The table below lists the net spin moment per atom and density of states near the Fermi level of 14 films that contain sulfur, all calculated with PBEsol in Quantum ESPRESSO.

| crystal | crystal structure | film | net moment per atom (μB) | DOS within 0.2 eV of the Fermi level (states/eV per atom) |
|---|---|---|---|---|
| MnCdSeS(11-20) | R3m | 5.7 Å | 1.023 | 0.363 |
| V2SO3(100) | – | 9 Å, S at the surface | 0.308 | 0.435 |
| Cu3SO2(101) | – | 8 Å, S at the surface | 0.045 | 0.457 |
| V5S2O8(100) | – | 11 Å, S at the surface | 0.317 | 0.493 |
| Ti2Nb2SO7(100) | – | 13 Å, S at the surface | 0.044 | 0.501 |
| Ti3Nb3S2O10(100) | – | 10 Å, S at the surface | 0.067 | 0.519 |
| Hf2V2SO7(010) | – | 13 Å, S at the surface | 0.166 | 0.543 |
| MnCoS2(10-10) | P-3m1 | 11.3 Å | 0.512 | 0.632 |
| TiCr2S4(001) | C2/m | 15.8 Å | 0.550 | 0.641 |
| Cr3S4(001) | C2/m | 5.2 Å | 0.213 | 0.702 |
| V3Mo3S2O10(010) | – | 10 Å, S at the surface | 0.207 | 0.711 |
| Ti7Te2S5(11-20) | – | 11 Å, Te at the surface | 0.156 | 0.733 |
| TlNi2SO(101) | – | 7 Å, O at the surface | 0.110 | 0.938 |
| Fe3Se2S(10-10) | – | 10 Å, S at the surface | 1.107 | 1.176 |

There's no clear trend linking the net spin moment per atom to the density of states near the Fermi level among these crystals. The net spin moment per atom ranges from 0.044 μB for Ti2Nb2SO7(100) up to 1.107 μB for Fe3Se2S(10-10).